Crystals of space group R-3 that contain oxygen compared by lattice parameter c and static permittivity

This table covers 9 crystals of space group R-3 that contain oxygen. Its columns hold the lattice parameter c and static permittivity, which we obtain from r2SCAN calculations in the unnamed code.

```
crystal     c (Å)  static relative permittivity
La2AlInO6  13.521                         30.76
ZrZnO3     14.033                         21.69
MgSnO3     14.103                          9.95
Sc3GaO6    14.599                         16.41
HfCdO3     14.950                         15.23
CdSiO3     15.070                         11.63
CaGeO3     15.143                         11.40
CaZnC2O6   16.011                          9.30
KNbO3      17.686                         11.56
```

The lattice parameter c and the static permittivity mostly move in opposite directions in this table. CdSiO3 and MgSnO3 break the tendency. The lattice parameter c is larger for CdSiO3 (15.070 Å, against 14.103 Å), while the static permittivity is higher for CdSiO3 (11.63, against 9.95).

A similar lattice parameter c does not guarantee a similar static permittivity: ZrZnO3 and MgSnO3 give 14.033 Å and 14.103 Å, but 21.69 and 9.95. Of all entries, La2AlInO6 shows the highest static permittivity (30.76), while CaZnC2O6 shows the lowest static permittivity (9.30).